Each of the 9 point defects in crystals that contain germanium in the table was calculated with PBE in Quantum ESPRESSO 7.5, and the rows give the resulting maximum gap near the Fermi level, change in volume per atom and distance to the site's neighbours.

| crystal | crystal structure | defect | max. gap near the Fermi level (eV) | change in volume (%) | mean distance to neighbours (Å) |
|---|---|---|---|---|---|
| GeO2 | rutile | Cl-doped, cell of 24 atoms | 0.5 | 9.025 | 2.317 |
| HfGeO4 | Cmmm | In-doped, cell of 24 atoms | 2.1 | 4.185 | 2.177 |
| Ge3N4 | P6_3/m | C-doped, cell of 28 atoms | 0.9 | 1.242 | 1.917 |
| Si5GeN8 | I-4 | Al-doped, cell of 28 atoms | 3.1 | 1.513 | 1.894 |
| SrGePbO4 | P2_12_12_1 | N-doped, cell of 28 atoms | 2.2 | 0.266 | 1.862 |
| SiGe3O8 | P2/m | 12.5% N | 0.7 | 1.833 | 1.897 |
| SiGe | Pm | 8.33% Sb | 0.5 | 2.248 | 2.628 |
| SiGeN2O | Cm | Al-doped, cell of 30 atoms | 3.2 | 2.610 | 1.831 |
| MgZnGe2O6 | R3 | 25% Ga | 2.7 | 0.727 | 2.000 |

In most pairs of crystals, the one with the larger maximum gap near the Fermi level has the smaller distance to the site's neighbours. In-doped HfGeO4 and SiGe3O8 with 12.5% N go against this tendency: In-doped HfGeO4 has the larger maximum gap near the Fermi level (2.1 eV against 0.7 eV), yet its distance to the site's neighbours is larger, 2.177 Å against 1.897 Å. The 3 crystals that contain nitrogen have a mean distance to the site's neighbours of 1.881 Å, the others one of 2.147 Å. Of all crystals in the table, SiGe with 8.33% Sb has the largest distance to the site's neighbours, at 2.628 Å, and Al-doped SiGeN2O the smallest, at 1.831 Å.